# Overview of band gap and density in crystals that contain zirconium

Each of the 13 crystals that contain zirconium in the table was calculated with GFN1-xTB in tblite 0.8.0, and the columns give the resulting band gap and density.

<table>
<tr><th>crystal</th><th>band gap (eV)</th><th>density (g/cm³)</th></tr>
<tr><td>ZrWSe5 (I4mm)</td><td>0.000</td><td>4.0</td></tr>
<tr><td>Zr3HfSe8 (C222)</td><td>0.534</td><td>5.7</td></tr>
<tr><td>Zr3HfS8 (I-42m)</td><td>0.704</td><td>4.7</td></tr>
<tr><td>Zr3HfSe2S6 (C2)</td><td>0.738</td><td>4.5</td></tr>
<tr><td>ZrTi7S8 (P-6m2)</td><td>0.000</td><td>4.4</td></tr>
<tr><td>ZrSi4GeN8 (F-43m)</td><td>1.958</td><td>4.7</td></tr>
<tr><td>ZrSi3C4 (P3m1)</td><td>0.884</td><td>3.7</td></tr>
<tr><td>Zr3HfSe4S4 (C2)</td><td>0.713</td><td>5.0</td></tr>
<tr><td>Zr3HfS8 (P1)</td><td>0.804</td><td>4.6</td></tr>
<tr><td>Zr3HfSe8 (P-43m)</td><td>0.441</td><td>6.3</td></tr>
<tr><td>ZrS2 (I4_1/amd)</td><td>0.929</td><td>3.6</td></tr>
<tr><td>ZrSi4Ge2C3 (P3m1)</td><td>0.000</td><td>4.1</td></tr>
<tr><td>Zr3HfS8 (C222)</td><td>0.984</td><td>4.1</td></tr>
</table>

Of all entries, Zr3HfSe8 (P-43m) has the highest density, 6.3 g/cm³, and ZrS2 the lowest, 3.6 g/cm³. The band gap does not follow the density in any clear way here. Averaged over the 7 crystals that contain hafnium, the density is 5.0 g/cm³, compared with 4.1 g/cm³ for the rest.